**A table of volume per atom, band gap and density for crystals that contain oxygen**

To get a feel for how such data can be read, we start from a table of 14 crystals that contain oxygen. Their volume per atom, band gap and density were calculated with optB88-vdW in SIESTA. The mean atomic mass is listed only for comparison, since it can be found from the formula without any calculation.

```
crystal    structure  mean atomic mass (u)  volume per atom (Å³)  band gap (eV)  density (g/cm³)
SrZrCo2O6     P4/mmm                 39.27                 10.36           0.00            6.292
Zn2CdO3       P6_3mc                 48.53                 13.46           0.19            5.989
CdSnO3          C2/m                 55.82                 14.21           0.45            6.522
MgZn3O4         P3m1                 35.56                 12.21           1.39            4.836
Mg2Zn3O5        Imm2                 32.47                 12.24           1.60            4.405
Sc2TiGeO6         R3                 30.64                 12.07           1.99            4.216
Ge2SnO6           C2                 40.00                 14.48           2.04            4.585
YAgO2       P6_3/mmc                 57.19                 16.74           2.49            5.674
Li2TaNbO6         R3                 38.37                 10.79           3.38            5.905
BaO           P4/nmm                 76.66                 20.55           3.44            6.193
KLaHf2O6        Pmm2                 63.10                 14.01           3.46            7.479
Mg2H2O3        P-3m1                 14.09                  8.74           3.83            2.678
HfO2        I4_1/amd                 70.16                 14.22           4.32            8.193
ScPO4       I4_1/amd                 23.32                 10.63           4.53            3.644
```

As a rule of thumb for this table, a larger volume per atom mostly comes with a higher mean atomic mass, even if not every pair of crystals follows it. The comparison of Mg2Zn3O5 with SrZrCo2O6 goes against the trend. Although Mg2Zn3O5 has the larger volume per atom of the two, 12.24 Å³ rather than 10.36 Å³, its mean atomic mass is lower: 32.47 u against 39.27 u.

Looking only at the volume per atom, we could hardly tell Ge2SnO6 (14.48 Å³) from HfO2 (14.22 Å³). Their mean atomic mass, on the other hand, is clearly different, with 40.00 u and 70.16 u. Of all the crystals listed, BaO has the largest volume per atom (20.55 Å³) and Mg2H2O3 the smallest (8.74 Å³).

It is worth remembering that such calculations say nothing about whether each of these crystals can be produced, and a few of them exist only on paper.